# Calculated maximum zone-centre phonon frequency without LO shift and density of crystals that contain phosphorus

Calculations with MACE-MPA-0 in MACE give the maximum zone-centre phonon frequency without LO shift and density of the 9 crystals that contain phosphorus listed here.

| crystal | structure | max. phonon at Γ, no LO shift (cm⁻¹) | density (g/cm³) |
|---|---|---|---|
| Na2PClO8 | P3 | 1098.41 | 1.3 |
| Si3P2N2 | Pm | 576.80 | 3.0 |
| MgSc4P4O | P-43m | 504.00 | 3.0 |
| FeCuP2O7 | C2 | 1048.25 | 3.9 |
| TiP | P6_3/mmc | 349.76 | 4.2 |
| Ga5BP3N3 | Cm | 645.36 | 4.7 |
| GaInAsP | P3m1 | 299.15 | 4.8 |
| Cr3SiP | P-42_1m | 404.92 | 5.4 |
| TaReWAsP2 | Cm | 344.26 | 12.7 |

The maximum zone-centre phonon frequency without LO shift ranges from 299.15 cm⁻¹ for GaInAsP to 1098.41 cm⁻¹ for Na2PClO8. As a rule, a higher maximum zone-centre phonon frequency without LO shift goes with a lower density, though the pattern is not strict. Ga5BP3N3 and MgSc4P4O go against this tendency. The maximum zone-centre phonon frequency without LO shift of Ga5BP3N3 is higher (645.36 cm⁻¹ against 504.00 cm⁻¹), while its density is higher: 4.7 g/cm³ against 3.0 g/cm³.

Some of the crystals considered here exist only on paper, and calculations like these do not show whether all of them can be made.